### Computed change in volume per atom and distance to the site's neighbours for point defects in crystals that contain arsenic

The table lists the change in volume per atom and distance to the site's neighbours of 11 point defects in crystals that contain arsenic, calculated with GFN1-xTB in tblite 0.8.0.

| crystal | crystal structure | defect | change in volume (%) | mean distance to neighbours (Å) |
|---|---|---|---|---|
| In2AsP | P-4m2 | Sb-doped, cell of 32 atoms | 1.2 | 2.7835 |
| Al3AsP2 | Imm2 | Pb-doped, cell of 30 atoms | 3.2 | 2.7530 |
| In5AsP4 | I-4m2 | 20% Cd | 1.5 | 2.6780 |
| Al4AsP3 | Amm2 | Te-doped, −1.2% biaxial strain in the (001) plane, cell of 32 atoms | 2.5 | 2.6340 |
| Al5Ga3AsP7 | R3m | Sn-doped, cell of 48 atoms | 0.8 | 2.6249 |
| Ga8SbAs7 | R3m | Zn-doped, cell of 48 atoms | 0.0 | 2.5810 |
| Al2Ga2BiAs3 | Pm | P-doped, cell of 32 atoms | -0.4 | 2.5061 |
| Al7As5P2 | R3m | Mg-doped, cell of 42 atoms | 0.5 | 2.5038 |
| Al3As2P | Cm | Mg-doped, cell of 36 atoms | 0.6 | 2.4999 |
| Al2Ga3As5 | R3m | P-doped, cell of 30 atoms | -0.5 | 2.4454 |
| InAs | zinc blende | Re-doped, cell of 32 atoms | -1.3 | 2.3550 |

Among these crystals, the distance to the site's neighbours is largest for Sb-doped In2AsP (2.7835 Å) and smallest for Re-doped InAs (2.3550 Å). Crystals with a larger change in volume per atom tend to have a larger distance to the site's neighbours as well. The trend does not hold for Te-doped Al4AsP3 relative to Sb-doped In2AsP. The change in volume per atom is larger for Te-doped Al4AsP3 (2.5 %) than for Sb-doped In2AsP (1.2 %), while the distance to the site's neighbours is smaller for Te-doped Al4AsP3 (2.6340 Å) than for Sb-doped In2AsP (2.7835 Å). Another counterexample concerns Mg-doped Al3As2P and Zn-doped Ga8SbAs7. Although Mg-doped Al3As2P has the larger change in volume per atom of the two (0.6 % versus 0.0 %), its distance to the site's neighbours is smaller (2.4999 Å versus 2.5810 Å). Crystals that contain phosphorus, 7 in number, average 2.6396 Å in distance to the site's neighbours, while the remainder average 2.4719 Å.